## Films with (100) faces that contain iridium and their work function and mean nearest-neighbour distance

The table below lists the work function and mean nearest-neighbour distance of 16 films with (100) faces that contain iridium, calculated with PBEsol in the unnamed plane-wave code.

| crystal | crystal structure | film | work function (eV) | mean nearest-neighbour distance (Å) |
|---|---|---|---|---|
| Al4CuIr(100) | I422 | 9.0 Å | 4.25 | 2.470 |
| Ga3Ir(100) | P4_2/mnm | 9.7 Å | 4.76 | 2.445 |
| Ir2Ru3B10(100) | – | 7 Å, Ir at the surface | 5.30 | 1.881 |
| Fe2Co3NiIr(100) | – | 10 Å, Ir at the surface | 5.34 | 2.434 |
| Ti3Ir3Se2O10(100) | – | 10 Å, Se at the surface | 5.82 | 2.016 |
| Ti2CoIrSi4(100) | – | 8 Å, Co at the surface | 4.70 | 2.368 |
| Ti3Ir3S2O10(100) | – | 10 Å, S at the surface | 6.22 | 1.997 |
| Co4Pd2Ir(100) | – | 10 Å, Ir at the surface | 5.26 | 2.443 |
| NiIr2Si6(100) | I4/mmm | 5.9 Å | 4.89 | 2.339 |
| IrGeP(100) | Pmn2_1 | 10.1 Å | 4.82 | 2.336 |
| ZnGaCuIr(100) | – | 10 Å, Cu at the surface | 4.58 | 2.540 |
| AgIrSi2(100) | Pmn2_1 | 7.1 Å | 4.68 | 2.377 |
| Ti2PtIrSi4(100) | – | 8 Å, Pt at the surface | 4.49 | 2.468 |
| CoIrSiGe(100) | P2_1 | 4.6 Å | 4.67 | 2.391 |
| Zn5Ga5Cu3Ag2Ir5(100) | – | 10 Å, Ag at the surface | 4.58 | 2.579 |
| Ti2IrRuSi4(100) | – | 8 Å, Ru at the surface | 4.76 | 2.415 |

The largest mean nearest-neighbour distance in the table belongs to Zn5Ga5Cu3Ag2Ir5(100) (2.579 Å), the smallest to Ir2Ru3B10(100) (1.881 Å). Where the work function is larger, the mean nearest-neighbour distance is usually smaller.

Not every pair follows this. For Co4Pd2Ir(100) and Ti2CoIrSi4(100) the work function is 5.26 eV and 4.70 eV, and the mean nearest-neighbour distance is 2.443 Å and 2.368 Å, so Co4Pd2Ir(100) has the larger work function but the larger mean nearest-neighbour distance. With 5.30 eV and 5.34 eV, Ir2Ru3B10(100) and Fe2Co3NiIr(100) are close in work function, yet their mean nearest-neighbour distance is quite different, 1.881 Å and 2.434 Å.